# Table: volume per atom and density of crystals that contain tellurium

Runs in UPET with PET-MAD-S 1.6 gave the volume per atom and density of the 13 crystals that contain tellurium listed in the table. These calculations did not show whether all of these crystals can be made. Some of them exist only on paper.

```
crystal      structure  volume per atom (Å³)  density (g/cm³)
Ni3Te4            C2/m                 20.55             7.93
Ag2Te            F-43m                 24.04             7.90
AlAuTe2         I4/mcm                 25.83             7.70
Hg4TeS3          I-42m                 28.26             7.54
Cu2SnTe3          Imm2                 28.74             6.05
TiCdCu2Te4       I-42m                 28.95             5.72
Zn5PbTe5S         P3m1                 29.29             5.69
CdSnTe2           R-3m                 30.22             6.68
Zn2CdTe3         I-4m2                 30.62             5.66
Hg8Te3Se3S2         Pm                 30.90             7.69
MgZnTe2          P-4m2                 30.99             4.62
ZnCd3HgTe5         R3m                 33.89             6.08
SiTe2            I-42d                 33.97             4.62
```

At the top of the range for volume per atom stood SiTe2 with 33.97 Å³, and at the bottom stood Ni3Te4 with 20.55 Å³. In most cases, a crystal with a higher density showed a smaller volume per atom.

One case ran the other way: Hg8Te3Se3S2, with the higher density (7.69 g/cm³ against 6.05 g/cm³ for Cu2SnTe3), had a volume per atom of 30.90 Å³, larger than the 28.74 Å³ of Cu2SnTe3. Hg8Te3Se3S2 took up more volume per atom than Cu2SnTe3 and was still denser. This followed entirely from its heavier atoms, with a mean atomic mass of 143.0 u compared with 104.8 u, since density is mean atomic mass over volume per atom. Another exception was found for ZnCd3HgTe5 and Zn5PbTe5S. ZnCd3HgTe5 showed a higher density than Zn5PbTe5S, 6.08 g/cm³ against 5.69 g/cm³, while its volume per atom was larger, 33.89 Å³ against 29.29 Å³. The mean atomic mass of ZnCd3HgTe5 was 124.1 u, that of Zn5PbTe5S 100.3 u. This higher mass outweighed the larger volume per atom of ZnCd3HgTe5, so ZnCd3HgTe5 came out denser. Density being mean atomic mass over volume per atom, nothing else was needed to explain it. Averaged over the 4 crystals that contain zinc, the volume per atom was 31.20 Å³, against 27.94 Å³ for the rest.